Crystals that contain oxygen: minimum direct gap, effective hole mass and effective electron mass

This page gathers minimum direct gap, effective hole mass and effective electron mass for 9 crystals that contain oxygen. None of these numbers are measured. They come from PBE calculations run in CP2K. Structure relaxation was done beforehand, using rev-vdW-DF2. The mean atomic mass does not come out of the calculations but follows from the chemical formula.

| crystal | minimum direct gap (eV) | mean atomic mass (u) | hole mass (mₑ) | electron mass (mₑ) |
|---|---|---|---|---|
| ZrHf2Pb3O9 (P4mm) | 2.6 | 81 | 0.6 | 0.311 |
| SrSnO2 (P4mm) | 1.3 | 60 | 0.6 | 0.386 |
| MgPbO2 (P4/nmm) | 1.8 | 66 | 1.0 | 0.382 |
| GePbO2 (P4mm) | 1.8 | 78 | 1.1 | 0.271 |
| ZrSn2Pb3O9 (P4mm) | 2.3 | 73 | 1.5 | 0.355 |
| Lu2Ge2O5 (P-3m1) | 0.9 | 64 | 1.7 | 0.360 |
| WMoO6 (P2_1/m) | 2.0 | 47 | 1.7 | 0.503 |
| WMo3O12 (Pm) | 2.2 | 41 | 1.8 | 0.870 |
| CrMo3O12 (Pm) | 1.3 | 33 | 1.8 | 1.559 |

On the whole, a larger effective electron mass goes with a lower mean atomic mass in this table. Expect some exceptions. The tendency does not hold for ZrHf2Pb3O9 and GePbO2. The effective electron mass of ZrHf2Pb3O9 is 0.311 mₑ and that of GePbO2 is 0.271 mₑ, but the mean atomic mass of ZrHf2Pb3O9 (81 u) is higher than that of GePbO2 (78 u). Among these crystals, CrMo3O12 has the largest effective electron mass (1.559 mₑ) and GePbO2 the smallest (0.271 mₑ). The 3 crystals that contain molybdenum have a mean effective electron mass of 0.977 mₑ. For the others the mean is 0.344 mₑ.